This table gives Poisson's ratio and minimum optical phonon frequency for 19 crystals of two elements. The values are not measured. They were calculated with PBEsol, using VASP.

| crystal | structure | Poisson's ratio | min. optical phonon at Γ (cm⁻¹) |
|---|---|---|---|
| NaGe2 | CdI2 type | 0.282 | 110 |
| MnSi2 | P4/mmm | 0.258 | 212 |
| TaNb | Cmmm | 0.375 | 117 |
| Al2Au | antifluorite | 0.338 | 229 |
| SnO2 | rutile | 0.300 | 103 |
| Sr2Hg | I4/mmm | 0.234 | 73 |
| Ir3Si2 | P-3m1 | 0.315 | 140 |
| Al2Ni | Cmcm | 0.388 | 115 |
| InPt3 | Cu3Au type | 0.350 | 103 |
| CaTl3 | Cu3Au type | 0.323 | 52 |
| Y2Se3 | P-3m1 | 0.389 | 76 |
| RhSn | NiAs type | 0.363 | 147 |
| BiO2 | C2/c | 0.282 | 52 |
| BaSi2 | P4_332 | 0.248 | 55 |
| Si7C | P3m1 | 0.257 | 78 |
| Ru3Sb | Cu3Au type | 0.368 | 76 |
| ZrCo3 | Cu3Au type | 0.325 | 130 |
| Ag2Sn | antifluorite | 0.481 | 94 |
| ZrAl2 | cubic Laves | 0.179 | 160 |

For these crystals, the minimum optical phonon frequency and the Poisson's ratio are not related in any obvious way. Ag2Sn has the highest Poisson's ratio, 0.481. ZrAl2 has the lowest, 0.179. If we take the 3 crystals that contain tin, their average Poisson's ratio is 0.381. The remaining crystals average 0.307.